### Calculated change in volume per atom and distance to the site's neighbours of point defects in crystals that contain selenium

We calculated the change in volume per atom and distance to the site's neighbours of 10 point defects in crystals that contain selenium with PBEsol+D3 as implemented in SIESTA, and the values are collected in the table.

<table>
<tr><th>crystal</th><th>crystal structure</th><th>defect</th><th>change in volume (%)</th><th>mean distance to neighbours (Å)</th></tr>
<tr><td>Bi2SeO2</td><td>I4/mmm</td><td>10% Ga</td><td>-1.3</td><td>1.93</td></tr>
<tr><td>Hg8Se3S5</td><td>P3m1</td><td>6.67% As</td><td>0.2</td><td>2.51</td></tr>
<tr><td>InCuSe2</td><td>I-42d</td><td>Hg-doped, cell of 32 atoms</td><td>3.0</td><td>2.65</td></tr>
<tr><td>Cd2TeSe</td><td>R3m</td><td>Zn-doped, cell of 28 atoms</td><td>-1.3</td><td>2.57</td></tr>
<tr><td>ZnCd3Se2S2</td><td>R3m</td><td>25% Cl</td><td>3.0</td><td>2.74</td></tr>
<tr><td>SnSeS</td><td>P6_3mc</td><td>25% Sb, +1.6% biaxial strain in the (0001) plane</td><td>0.4</td><td>2.91</td></tr>
<tr><td>ZnHgSe2</td><td>R3m</td><td>14.3% Ga, −1% biaxial strain in the (0001) plane</td><td>-0.4</td><td>2.44</td></tr>
<tr><td>Zn3Cd5Se4S4</td><td>Cm</td><td>20% Ga</td><td>-1.7</td><td>2.40</td></tr>
<tr><td>Bi2Te2Se</td><td>P2/m</td><td>12.5% I</td><td>1.2</td><td>3.31</td></tr>
<tr><td>Cu3PSe4</td><td>Pmn2_1</td><td>8.33% Hg</td><td>2.7</td><td>2.63</td></tr>
</table>

In most cases, a larger distance to the site's neighbours was accompanied by a larger change in volume per atom. The trend was broken by Bi2Te2Se with 12.5% I and Hg-doped InCuSe2: although the distance to the site's neighbours was larger for Bi2Te2Se with 12.5% I (3.31 Å) than for Hg-doped InCuSe2 (2.65 Å), the change in volume per atom of Bi2Te2Se with 12.5% I was smaller, at 1.2 % against 3.0 %.